Volume per atom and density, computed for crystals that contain tin

We calculated volume per atom and density for 8 crystals that contain tin with PBE+D4, using VASP, and put the results in the table below.

| crystal | structure | volume per atom (Å³) | density (g/cm³) |
|---|---|---|---|
| SnO2 | fluorite | 11.1 | 7.49 |
| SnO2 | rutile | 12.4 | 6.75 |
| SnO | P4/nmm | 17.2 | 6.50 |
| TiSn | rock salt | 21.4 | 6.47 |
| SnO | Pmn2_1 | 18.5 | 6.05 |
| SnSe2 | CdI2 type | 25.6 | 5.99 |
| SnS | Pnma | 23.8 | 5.26 |
| CsSnI3 | cubic perovskite | 46.9 | 4.48 |

Crystals with a larger volume per atom mostly have a lower density. One exception is TiSn against SnO (Pmn2_1): TiSn has the larger volume per atom (21.4 Å³ versus 18.5 Å³), but its density is higher, 6.47 g/cm³ versus 6.05 g/cm³. For TiSn, the larger volume per atom would point to a lower density, but its atoms are heavier on average, 83.3 u versus 67.4 u for SnO (Pmn2_1). With density being mean atomic mass over volume per atom, that makes TiSn the denser one. Averaged over the 4 crystals that contain oxygen, density comes to 6.70 g/cm³. For all the others it's 5.55 g/cm³.